We calculated the elastic constant C33 and transverse speed of sound of 9 crystals of space group P-6m2 that contain phosphorus using PBEsol as implemented in the unnamed code, and the results are collected in the following table.

| crystal | C33 (GPa) | transverse speed of sound (km/s) |
|---|---|---|
| K2ZnCdP2 | 40 | 2.6 |
| Sr2Au2AsP | 84 | 2.2 |
| Sr2NiCuP2 | 120 | 3.1 |
| Hf4BiAsP2 | 222 | 2.6 |
| Nb2P3 | 432 | 3.8 |
| Ta4NbP5 | 436 | 3.5 |
| W2P3 | 459 | 3.1 |
| WP2 | 459 | 3.2 |
| Mo2AsP | 460 | 4.0 |

A higher elastic constant C33 is mostly found in crystals whose transverse speed of sound is also higher. For Nb2P3 and W2P3 the tendency does not hold. With 3.8 km/s, the transverse speed of sound of Nb2P3 is higher than the 3.1 km/s of W2P3, yet its elastic constant C33, 432 GPa, is lower than 459 GPa. The transverse speed of sound ranges from 2.2 km/s for Sr2Au2AsP to 4.0 km/s for Mo2AsP.